## Mean nearest-neighbour distance and density for crystals of three elements

For 15 crystals of three elements I ran PET-OMAD-S calculations in UPET. The table shows the resulting mean nearest-neighbour distance and density. The mean atomic mass column comes straight from the chemical formula, not from the calculations.

```
crystal    structure  mean nearest-neighbour distance (Å)  density (g/cm³)  mean atomic mass (u)
MgCdTe2       Pmc2_1                                2.791              4.8                 97.98
YAlGe           Cmcm                                2.767              5.3                 62.84
TlCuTe2        I-42d                                2.638              7.1                130.78
Cu2AuSn         Ama2                                2.611             11.7                110.69
NbAg3Se4       P-42m                                2.525              6.1                 91.55
In2Ni3Se2       R-3m                                2.406              8.1                 80.52
AlCuS2      P6_3/mmc                                2.187              3.5                 38.66
W5MoN6         P-6m2                                2.175             15.1                 91.60
HfTiC2        P4/nmm                                2.157              9.3                 62.59
ZrSnO4          Cmmm                                2.076              6.1                 45.66
Ga2InN3       Cmc2_1                                1.983              6.5                 49.38
CdGeO3          R-3c                                1.971              7.5                 46.61
SnSO4           Cmmm                                1.943              5.4                 35.79
TaNbO5            Pm                                1.924              6.1                 50.55
Y3Ge6N11        P4bm                                1.904              5.4                 42.83
```

The mean nearest-neighbour distance and the mean atomic mass follow each other fairly well: a larger mean nearest-neighbour distance mostly means a higher mean atomic mass, with some exceptions. One case that doesn't fit is AlCuS2 compared with TaNbO5. The mean nearest-neighbour distance of AlCuS2 is 2.187 Å and that of TaNbO5 is 1.924 Å, but the mean atomic mass of AlCuS2 (38.66 u) is lower than the 50.55 u of TaNbO5.